The maximum gap near the Fermi level, distance to the site's neighbours and change in volume per atom of 14 point defects in crystals that contain aluminium were calculated with PBEsol. The program was VASP. The results are in the table.

<table>
<tr><th>crystal</th><th>crystal structure</th><th>defect</th><th>max. gap near the Fermi level (eV)</th><th>mean distance to neighbours (Å)</th><th>change in volume (%)</th></tr>
<tr><td>AlInAs2</td><td>P-4m2</td><td>25% Cd, +2.4% biaxial strain in the (001) plane</td><td>0.48</td><td>2.61</td><td>-0.07</td></tr>
<tr><td>Al3Sb2P</td><td>Imm2</td><td>6.67% Si</td><td>0.46</td><td>2.51</td><td>-0.44</td></tr>
<tr><td>GaAlP2</td><td>Pmn2_1</td><td>25% Cd, +1.5% biaxial strain in the (001) plane</td><td>1.25</td><td>2.51</td><td>1.96</td></tr>
<tr><td>Al2GaSb3</td><td>P3m1</td><td>Si-doped, cell of 24 atoms</td><td>0.60</td><td>2.44</td><td>-2.20</td></tr>
<tr><td>ScAl2InN4</td><td>R3m</td><td>Hg-doped, cell of 32 atoms</td><td>1.43</td><td>2.36</td><td>0.90</td></tr>
<tr><td>MgAl2O4</td><td>R3m</td><td>25% Ge</td><td>2.24</td><td>2.07</td><td>5.95</td></tr>
<tr><td>Al3InO6</td><td>Cm</td><td>5.56% N</td><td>2.54</td><td>2.05</td><td>0.79</td></tr>
<tr><td>Al3InN4</td><td>P3m1</td><td>4.17% C</td><td>0.97</td><td>2.05</td><td>0.33</td></tr>
<tr><td>YAl2N3</td><td>Cmc2_1</td><td>25% Zn</td><td>2.00</td><td>2.02</td><td>2.19</td></tr>
<tr><td>AlGa6InN8</td><td>P-42m</td><td>6.25% C</td><td>1.17</td><td>2.02</td><td>0.64</td></tr>
<tr><td>AlGa2N3</td><td>Cm</td><td>16.7% C</td><td>1.36</td><td>2.00</td><td>2.04</td></tr>
<tr><td>Al2PN</td><td>Cm</td><td>16.7% Zn</td><td>1.11</td><td>1.99</td><td>-0.26</td></tr>
<tr><td>Al2Ga2SiO8</td><td>Cm</td><td>12.5% N</td><td>1.70</td><td>1.87</td><td>2.17</td></tr>
<tr><td>Al5GaN6</td><td>P3m1</td><td>20% Si</td><td>2.71</td><td>1.85</td><td>-0.04</td></tr>
</table>

Of all the crystals, Al5GaN6 with 20% Si has the largest maximum gap near the Fermi level. It is 2.71 eV. At the other end stands Al3Sb2P with 6.67% Si, with 0.46 eV. The maximum gap near the Fermi level and the change in volume per atom mostly rise together. A crystal with a larger maximum gap near the Fermi level usually has a larger change in volume per atom. The trend fails for Al5GaN6 with 20% Si and AlGa2N3 with 16.7% C. Their maximum gap near the Fermi level values are 2.71 eV and 1.36 eV. Their change in volume per atom values are -0.04 % and 2.04 %. The change in volume per atom of Al5GaN6 with 20% Si is smaller, although its maximum gap near the Fermi level is larger. Split the table in two. The 3 crystals that contain oxygen have a mean maximum gap near the Fermi level of 2.16 eV. The rest have 1.23 eV.